**Volume per atom and maximum zone-centre phonon frequency without LO shift of selected crystals of space group P4/mmm**

Below are 9 crystals of space group P4/mmm with their volume per atom and maximum zone-centre phonon frequency without LO shift. The values come from PBE calculations in the unnamed code.

| crystal | volume per atom (Å³) | max. phonon at Γ, no LO shift (cm⁻¹) |
|---|---|---|
| Sr6SeCN2 | 25.785 | 437 |
| RbZn4As3 | 23.303 | 217 |
| Ba2TiPbO6 | 14.672 | 649 |
| Ba2HfNbO6 | 14.447 | 647 |
| Na2Sn2O5 | 14.226 | 718 |
| Sr2TiPbO6 | 13.953 | 727 |
| Ca2TiPbO6 | 13.519 | 777 |
| Sr2ZrMnO6 | 12.808 | 776 |
| KTi2AlO6 | 11.486 | 902 |

Where the volume per atom is larger, the maximum zone-centre phonon frequency without LO shift is mostly lower. The tendency does not hold for Sr6SeCN2 and RbZn4As3. Although Sr6SeCN2 has the larger volume per atom of the two (25.785 Å³, 23.303 Å³), its maximum zone-centre phonon frequency without LO shift of 437 cm⁻¹ is higher than the 217 cm⁻¹ of RbZn4As3. Averaged over the 4 crystals that contain titanium, the maximum zone-centre phonon frequency without LO shift is 764 cm⁻¹, against 559 cm⁻¹ for the rest. The maximum zone-centre phonon frequency without LO shift decreases steadily down the group in Ca2TiPbO6 777 cm⁻¹, Sr2TiPbO6 727 cm⁻¹, Ba2TiPbO6 649 cm⁻¹. The extremes of maximum zone-centre phonon frequency without LO shift are KTi2AlO6 with 902 cm⁻¹ and RbZn4As3 with 217 cm⁻¹.

With PBE, volumes generally come out a little too large, so the densities are slightly too low.